The table lists elastic constant C11 and Poisson's ratio for 11 crystals of three elements, all calculated with MACE-MPA-0 in MACE.

\begin{tabular}{lrr}
\hline
crystal & C11 (GPa) & Poisson's ratio \\
\hline
K6BiAs (P4/mmm) & 24.9 & 0.313 \\
Sn5Te4Se (I4/mmm) & 64.3 & 0.278 \\
MgFeTe2 (P-4m2) & 66.8 & 0.346 \\
ScCuTe2 (P3m1) & 89.8 & 0.328 \\
Lu2Se2S (P-6m2) & 106.0 & 0.347 \\
AlCoAg (P3m1) & 168.9 & 0.348 \\
LuPdGe (P6\_3mc) & 188.3 & 0.345 \\
HgGeO3 (R-3c) & 302.2 & 0.299 \\
Au2PtIr (P-6m2) & 329.1 & 0.400 \\
CrFeNi2 (P4mm) & 329.1 & 0.310 \\
Ta3AlRu2 (P4/mmm) & 335.8 & 0.319 \\
\hline
\end{tabular}

Of the crystals in the table, Au2PtIr has the highest Poisson's ratio, 0.400, and Sn5Te4Se the lowest Poisson's ratio, 0.278. Here, knowing the elastic constant C11 of a crystal says little about its Poisson's ratio.